The mean nearest-neighbour distance and surface energy of 10 films with (001) faces were computed at the PET-OMat-S level with UPET. The table below gives the results.

```
crystal        crystal structure    film  mean nearest-neighbour distance (Å)  surface energy (J/m²)
Cd(001)                   I4/mmm  13.1 Å                               3.0754                  0.613
Pt(001)                      fcc   7.8 Å                               2.7666                  1.886
Al2Cu2Pt(001)               C2/m  17.8 Å                               2.5287                  1.512
Co5Pt(001)                  P2/m  12.2 Å                               2.4783                  2.274
CoGe(001)                  P2_13   6.9 Å                               2.3614                  1.262
CoIrSiGe(001)               P2_1   9.6 Å                               2.3453                  1.260
ZrN(001)               rock salt   4.6 Å                               2.2022                  1.236
Ti2NbN3(001)                Immm  18.2 Å                               2.1058                  2.364
Ti2C(001)                  Fd-3m   8.6 Å                               2.0860                  1.813
TeO2(001)             P2_12_12_1  17.6 Å                               1.8918                  0.445
```

No clear relation between the mean nearest-neighbour distance and the surface energy appeared in this table. Averaged over the 3 crystals that contain platinum, the surface energy was 1.891 J/m², against 1.285 J/m² for the rest.